Calculations with PBE in SIESTA 5.4.2 gave the formation energy and Fermi velocity of 12 crystals of space group P-3m1, which are collected in this table.

```
crystal	formation energy (eV/atom)	mean Fermi velocity (×10⁵ m/s)
CuAuGe2	0.12	10.05
ZnPtSn2	-0.30	8.81
ZnGa2Pt	-0.35	8.52
TaWN2	-0.76	5.98
NbMoN2	-0.92	5.96
TaWC2	-0.12	4.49
SiSn	0.25	4.23
HfMoN2	-1.03	3.78
ZrMoN2	-1.07	3.49
TiTaN2	-1.41	3.48
NbMnP2	-0.75	3.17
TaV	0.35	2.19
```

No clear relation between the Fermi velocity and the formation energy was seen in this table. Of the crystals in the table, CuAuGe2 had the highest Fermi velocity, at 10.05 ×10⁵ m/s, and TaV the lowest, at 2.19 ×10⁵ m/s.